Gap between filled and empty levels, change in volume per atom, distance to the site's neighbours and maximum atomic spin moment of point defects in crystals that contain silicon

The table below gives gap between filled and empty levels, change in volume per atom, distance to the site's neighbours and maximum atomic spin moment for 13 point defects in crystals that contain silicon. All values were obtained from r2SCAN+D3(BJ) calculations carried out in the unnamed plane-wave code.

```
crystal	crystal structure	defect	gap between filled and empty levels (eV)	change in volume (%)	mean distance to neighbours (Å)	max. spin moment of an atom (μB)
BaSi2	P4_332	Al-doped, cell of 48 atoms	0.00	0.6	2.498	0.2
Si3N4	P6_3/m	C-doped, cell of 42 atoms	1.67	1.0	1.805	0.4
TiSiO4	P2_1	4.17% N	1.29	-0.7	1.794	0.5
ZrSiO4	I4_1/amd	V-doped, cell of 48 atoms	1.41	-1.6	2.110	1.0
SiO2	rutile	V-doped, cell of 48 atoms	1.34	1.5	1.877	0.9
Cd2SiGeO6	R3	Bi-doped, cell of 40 atoms	0.00	4.9	2.188	0.1
CdSiAs2	I-42d	Ge-doped, cell of 32 atoms	0.11	0.3	2.502	0.2
SiC	P6_3mc	Mg-doped, cell of 48 atoms	0.17	1.4	2.094	0.4
SiS2	P2_1/c	6.25% In	0.04	1.2	2.457	0.2
BeAg2SiS4	I-4	Sb-doped, cell of 40 atoms	0.26	2.7	2.496	0.1
ZnCu2SiS4	Pmn2_1	Ga-doped, cell of 32 atoms	0.22	1.2	2.451	0.2
Mg2SiSnO6	R3	B-doped, cell of 40 atoms	0.00	1.3	2.170	0.2
ZnCu2SiSe4	Pmn2_1	Sb-doped, cell of 32 atoms	0.05	3.0	2.645	0.1
```

The maximum atomic spin moment and the gap between filled and empty levels broadly rise together: a larger maximum atomic spin moment usually goes with a larger gap between filled and empty levels. Al-doped BaSi2 runs against this trend. Its maximum atomic spin moment is larger than that of Sb-doped BeAg2SiS4 (0.2 μB against 0.1 μB), yet its gap between filled and empty levels is smaller (0.00 eV against 0.26 eV).